We ran LDA calculations in SIESTA 5.4.2 for 14 crystals that contain molybdenum, and the table shows the resulting mean nearest-neighbour distance and density. The mean atomic mass column needs no calculation of its own, since the formula fixes it.

```
crystal,structure,mean nearest-neighbour distance (Å),mean atomic mass (u),density (g/cm³)
CoMo2,fluorite,2.44,83.6,9.315
ZrMoN,P3m1,2.14,67.1,8.192
NbW2MoSe8,Imm2,2.54,99.0,8.323
TaMo,CsCl type,2.75,138.4,14.373
TiMoSe2S2,P3m1,2.44,61.0,5.420
MoPb2,P6_422,2.95,170.1,13.223
WMoO6,P4/nmm,1.82,47.0,5.732
Ni3Mo,Pmmn,2.46,68.0,10.129
WMo3O12,Amm2,1.80,41.5,5.817
Hf2WMoSi8,Cmm2,2.61,71.8,8.351
TiTaMo4,P2/m,2.67,102.1,11.012
MoSnSe2S2,P-6m2,2.57,72.8,5.903
Mo3SnS8,P-6m2,2.44,55.3,5.127
WMo2,P-3m1,2.70,125.2,13.633
```

There is a general trend in the table for the mean atomic mass to be higher where the density is higher. An example that goes the other way: the density of Ni3Mo (10.129 g/cm³) is higher than that of NbW2MoSe8 (8.323 g/cm³), and still Ni3Mo has a lower mean atomic mass, 68.0 u compared with 99.0 u.

Why is NbW2MoSe8 less dense than Ni3Mo despite its heavier atoms? Each atom occupies more space (19.756 Å³ against 11.150 Å³), and that outweighs the extra mass. A further case is WMo3O12 compared with TiMoSe2S2. Here WMo3O12 has the higher density, 5.817 g/cm³ against 5.420 g/cm³, and still its mean atomic mass (41.5 u) is lower than that of TiMoSe2S2 (61.0 u). For TiMoSe2S2, the volume per atom is 18.681 Å³, compared with 11.842 Å³ for WMo3O12. This extra room more than makes up for the heavier atoms, so TiMoSe2S2 ends up the less dense crystal. The highest density in this set belongs to TaMo (14.373 g/cm³). The lowest belongs to Mo3SnS8 (5.127 g/cm³).